**Mean nearest-neighbour distance and surface energy of films with (11-20) faces**

Values of mean nearest-neighbour distance and surface energy for 12 films with (11-20) faces. They were calculated in UPET with PET-MAD-S 1.6.

```
crystal,crystal structure,film,mean nearest-neighbour distance (Å),surface energy (J/m²)
Zr2AlC(11-20),P6_3/mmc,4.9 Å,2.339,2.18
Zr2S(11-20),CdI2 type,3.5 Å,2.561,1.68
ZnGeN2(11-20),P3m1,4.8 Å,1.826,1.45
Al3Cu3Ag(11-20),R3m,6.9 Å,2.552,1.24
Al3CuAg(11-20),P3m1,4.2 Å,2.560,0.98
In2CS(11-20),R3m,7.6 Å,2.236,0.89
CaIn2(11-20),P6_3/mmc,4.9 Å,3.016,0.83
SrSi2(11-20),R-3m,3.9 Å,2.520,0.78
Al4AsP3(11-20),R3m,3.9 Å,2.305,0.75
Si2GeC(11-20),R3m,8.4 Å,2.000,0.64
Zn2TeSe(11-20),P3m1,8.3 Å,2.455,0.30
InSb2P3(11-20),P-6m2,9.2 Å,2.495,0.17
```

Mean nearest-neighbour distance ranges from 1.826 Å for ZnGeN2(11-20) to 3.016 Å for CaIn2(11-20). No clear trend connects mean nearest-neighbour distance with surface energy for these crystals. Zr2S(11-20) and SrSi2(11-20) have nearly the same mean nearest-neighbour distance, 2.561 Å and 2.520 Å. Their surface energy differs clearly: 1.68 J/m² for Zr2S(11-20), 0.78 J/m² for SrSi2(11-20).